### A table of formation energy and density of states near the Fermi level for crystals that contain nickel

For this exercise we take 12 crystals that contain nickel and tabulate their formation energy and density of states near the Fermi level, values that were calculated with PBEsol using Quantum ESPRESSO 7.5.

```
crystal             formation energy (eV/atom)  DOS within 0.2 eV of the Fermi level (states/eV per atom)
CoNiCuRu (I-4m2)                        0.2221                                                      1.380
CoNiMo2Si2 (R-3m)                       0.0534                                                      0.670
NiCu (WC type)                          0.0293                                                      0.886
Co2Ni5 (Immm)                          -0.0044                                                      1.249
AlNi2AuSb2 (R3m)                       -0.2355                                                      0.404
NiPd2RuGe2 (P-6m2)                     -0.2768                                                      0.556
TiNi2Au (Heusler)                      -0.3330                                                      1.011
Ti2NiSi6 (Immm)                        -0.3470                                                      0.572
Al3NiCu2 (P4/mmm)                      -0.3579                                                      0.211
Co2Ni2SiGe3 (Pm)                       -0.3895                                                      0.381
NaLaNi4Si2 (P-6m2)                     -0.4271                                                      0.693
In2NiSnO6 (P-6m2)                      -1.3682                                                      0.133
```

The density of states near the Fermi level ranges from 0.133 states/eV per atom for In2NiSnO6 up to 1.380 states/eV per atom for CoNiCuRu. The formation energy and the density of states near the Fermi level tend to rise together: where the formation energy is higher, the density of states near the Fermi level is usually higher too. AlNi2AuSb2 and NaLaNi4Si2 go against this tendency. AlNi2AuSb2 has the higher formation energy (-0.2355 eV/atom against -0.4271 eV/atom), yet its density of states near the Fermi level is lower: 0.404 states/eV per atom against 0.693 states/eV per atom.

It should be kept in mind that such calculations cannot tell us whether every one of these crystals can be made. Some are known only on paper.